Calculated with vdW-DF-cx in VASP, the volume per atom and density of 6 crystals that contain palladium are summarized in the following table. From the formula alone, the mean atomic mass is fixed, so it is not a computed result.

```
crystal            volume per atom (Å³)  density (g/cm³)  mean atomic mass (u)
LaPd2As2 (I4/mmm)                19.221            8.666                 100.3
LaPd2AsP (I4mm)                  18.261            8.323                  91.5
PdGe (Pnma)                      16.102            9.232                  89.5
LaPd2P2 (I4/mmm)                 17.261            7.959                  82.7
FePd (CsCl type)                 13.562            9.934                  81.1
Ti2Pd (P4/nmm)                   15.807            7.079                  67.4
```

Among the crystals listed, the largest volume per atom is found for LaPd2As2, at 19.221 Å³, while FePd has the smallest, at 13.562 Å³. There is a clear tendency for the volume per atom to be larger in crystals whose mean atomic mass is higher. For PdGe and LaPd2P2, the trend does not hold: the mean atomic mass is 89.5 u for PdGe and 82.7 u for LaPd2P2, whereas the volume per atom is 16.102 Å³ and 17.261 Å³, respectively, so the volume per atom of PdGe is smaller. The 3 crystals that contain lanthanum have a mean volume per atom of 18.248 Å³, compared with 15.157 Å³ for the rest.